Below are the net spin moment per atom and surface energy of 17 films that contain chromium. All values were calculated with PBEsol in VASP.

| crystal | crystal structure | film | net moment per atom (μB) | surface energy (J/m²) |
|---|---|---|---|---|
| CrTe(11-20) | NiAs type | 4.0 Å | 1.7 | 0.483 |
| CrSe(11-20) | NiAs type | 3.7 Å | 1.4 | 0.416 |
| CrSn2(0001) | P6_422 | 7.4 Å | 1.1 | 0.585 |
| CrCdSe2(11-20) | R3m | 8.3 Å | 1.0 | 0.333 |
| NaCrSe2(11-20) | R-3m | 7.4 Å | 0.8 | 0.731 |
| CrAgS2(11-20) | R3m | 6.9 Å | 0.8 | 0.728 |
| YCrO3(100) | Pnma | 11.1 Å | 0.6 | 1.589 |
| VCr2O6(001) | P4_2/mnm | 8.6 Å | 0.6 | 1.486 |
| KCrS2(11-20) | R-3m | 5.4 Å | 0.5 | 0.593 |
| TiCrN2(110) | P4/mmm | 4.2 Å | 0.5 | 1.349 |
| VCrO4(110) | Cmcm | 13.8 Å | 0.5 | 1.434 |
| CrAl2FeGe2(001) | P-4m2 | 17.2 Å | 0.5 | 1.528 |
| TiCrO4(100) | Cmmm | 12.7 Å | 0.3 | 0.724 |
| CrB(001) | Cmcm | 7.2 Å | 0.3 | 4.332 |
| CrB2(10-11) | P6/mmm | 3.9 Å | 0.2 | 2.086 |
| YCrO4(001) | I4_1/a | 5.6 Å | 0.2 | 0.710 |
| Nb2MnCrP2(100) | Pmn2_1 | 3.5 Å | 0.1 | 2.681 |

The lowest surface energy in the table belonged to CrCdSe2(11-20) (0.333 J/m²), the highest to CrB(001) (4.332 J/m²). On the whole, the surface energy fell as the net spin moment per atom rose, though not in every case. One exception was YCrO3(100): its net spin moment per atom was larger than that of YCrO4(001) (0.6 μB against 0.2 μB), yet its surface energy was higher (1.589 J/m² against 0.710 J/m²).